Table of computed shear modulus, formation energy and elastic constant C11 for crystals that contain indium

For 8 crystals that contain indium, the table reports the shear modulus, formation energy and elastic constant C11. All entries come from PBEsol calculations that we run in GPAW.

```
crystal                shear modulus (GPa)  formation energy (eV/atom)  C11 (GPa)
KGa2In (Heusler)                     10.58                      0.0480         50
KGaIn2 (F-43m)                        2.84                      0.0163         41
GaIn2Sb3 (I-4m2)                     23.18                     -0.0818         81
Al2InSb3 (I-4m2)                     26.14                     -0.1035         89
InNiSn (half-Heusler)                44.28                     -0.2371        162
AlIn2As3 (P3m1)                      30.42                     -0.2597        108
ZrZn2In (P4/mmm)                     66.07                     -0.3428        185
LuGaIn2 (P4/mmm)                     32.34                     -0.4153        114
```

Every crystal keeps its position when we sort by elastic constant C11 instead of by shear modulus. For the 4 entries that contain gallium, the average shear modulus comes to 17.23 GPa, while the remaining entries average 41.73 GPa. The shear modulus ranges from 2.84 GPa for KGaIn2 to 66.07 GPa for ZrZn2In.